Calculated values for crystals that contain lanthanum: density and shear modulus

Here we turn to 15 crystals that contain lanthanum. Their density and shear modulus, as listed in the table, come from calculations with PBE performed in the unnamed plane-wave code.

```
crystal,structure,density (g/cm³),shear modulus (GPa)
Cs3La3Si2Br4,Cc,3.925,7
LaAs,zinc blende,4.500,4
LaAs,P6_3/mmc,4.905,12
NaLaZr2O6,P4/mmm,5.170,75
KLaZrTiO6,P2/m,5.171,93
LaHS,P4/nmm,5.234,40
LaAs,NiAs type,5.786,33
La2YAl3O9,P-3m1,6.060,118
La2MgIn9,P-3m1,6.838,24
LaMgBiSb,P4/nmm,7.002,25
CaLa2CdAg4,P4/mmm,7.061,13
LaTaO4,C2/c,7.534,50
LaLu3S4,Pm-3m,7.762,38
La2Pb,P6_3/mmc,8.053,17
LaPtBi,half-Heusler,10.644,32
```

Of the crystals listed, LaPtBi has the highest density, at 10.644 g/cm³, and Cs3La3Si2Br4 the lowest, at 3.925 g/cm³. The density gives little indication of the shear modulus here. A mean density of 5.064 g/cm³ holds for the 3 crystals that contain arsenic, and one of 6.705 g/cm³ for all other entries. A close match in density does not guarantee a similar shear modulus. For KLaZrTiO6 and LaHS, the density is 5.171 g/cm³ and 5.234 g/cm³, whereas the shear modulus is 93 GPa and 40 GPa.

As a rule, PBE overestimates volumes slightly, so the calculated densities are slightly lower than measured.